**Mean nearest-neighbour distance and density of crystals of space group Pmmm**

Using MACE with MACE-MPA-0, we computed the mean nearest-neighbour distance and density of 11 crystals of space group Pmmm. The results are listed in the table. The mean atomic mass followed from the formula and was therefore not one of the calculated results.

```
crystal,mean nearest-neighbour distance (Å),density (g/cm³),mean atomic mass (u)
HfNbSi2,2.6488,8.2,81.9
MnCdO2,2.3313,6.5,49.8
HfSiSn2O8,1.9759,6.9,47.7
Fe3Co3Pt2,2.5952,12.0,91.8
Si3SnS8,2.3113,3.2,38.3
Zn2NiPt,2.6021,11.9,96.1
SrCaHfMnO6,2.1174,6.0,45.7
Ti3NbSi2Ge2,2.6106,5.7,54.7
CoRuWMo,2.6914,13.0,109.9
Pb8Se5S3,3.0542,7.6,134.3
Ti3GeO8,1.9453,4.6,28.7
```

Pb8Se5S3 had the largest mean nearest-neighbour distance of all the crystals, 3.0542 Å, whereas the mean nearest-neighbour distance of Ti3GeO8 was the smallest, 1.9453 Å. Crystals with a higher mean atomic mass tended to have a larger mean nearest-neighbour distance as well. HfSiSn2O8 and Si3SnS8 went against this. With 47.7 u, HfSiSn2O8 had a higher mean atomic mass than Si3SnS8, which had 38.3 u. Even so, the mean nearest-neighbour distance of HfSiSn2O8, 1.9759 Å, was smaller than that of Si3SnS8, 2.3113 Å.